None of the values below were measured. The mean nearest-neighbour distance, maximum zone-centre phonon frequency without LO shift and minimum optical phonon frequency of these 15 crystals that contain carbon were calculated with PBEsol in the unnamed code. No calculation was needed for the mean atomic mass, which the formula determines.

\begin{tabular}{lrrrr}
\hline
crystal & mean nearest-neighbour distance (Å) & max. phonon at Γ, no LO shift (cm⁻¹) & min. optical phonon at Γ (cm⁻¹) & mean atomic mass (u) \\
\hline
MgCO3 (R-3c) & 1.45 & 1444 & 209.79 & 17 \\
Mg2C3 (Pnnm) & 1.67 & 1743 & 99.15 & 17 \\
VBC2 (P6\_3mc) & 1.73 & 786 & -54.14 & 21 \\
Si7PbC8 (Pm) & 1.90 & 928 & 89.98 & 31 \\
Sc3AlC (Pm-3m) & 2.42 & 461 & 186.68 & 35 \\
NbCrC2 (P4/mmm) & 2.14 & 666 & 186.37 & 42 \\
TiNb4CN4 (P3m1) & 2.19 & 684 & 96.17 & 49 \\
HfTiCN (P4mm) & 2.18 & 691 & 107.00 & 63 \\
TaVCO (P-6m2) & 2.04 & 692 & 56.80 & 65 \\
Nb2WCN2 (P3m1) & 2.19 & 711 & 155.36 & 68 \\
ScRh3C (Pm-3m) & 2.19 & 443 & 131.25 & 73 \\
TaNbC2 (P-4m2) & 2.08 & 719 & 128.24 & 74 \\
Nb2SnC (P6\_3/mmc) & 2.38 & 650 & 76.28 & 79 \\
GeSn2C (P-4m2) & 2.35 & 473 & 69.20 & 81 \\
Ta2WMoC4 (Pmm2) & 2.21 & 649 & 92.45 & 86 \\
\hline
\end{tabular}

Looking at mean nearest-neighbour distance alone, Sc3AlC leads with 2.42 Å, and MgCO3 trails with 1.45 Å. Where the mean nearest-neighbour distance is larger, the maximum zone-centre phonon frequency without LO shift is mostly lower. The tendency has exceptions, among them Nb2SnC and ScRh3C. Although the mean nearest-neighbour distance of Nb2SnC is larger, at 2.38 Å against 2.19 Å, its maximum zone-centre phonon frequency without LO shift is higher: 650 cm⁻¹ against 443 cm⁻¹. Nb2WCN2 and NbCrC2 break the pattern too: Nb2WCN2 has the larger mean nearest-neighbour distance of the two (2.19 Å against 2.14 Å), yet its maximum zone-centre phonon frequency without LO shift of 711 cm⁻¹ is higher than the 666 cm⁻¹ of NbCrC2. Reading the table requires one convention: a negative phonon frequency represents an imaginary frequency. Such a frequency means this form of the structure is not stable.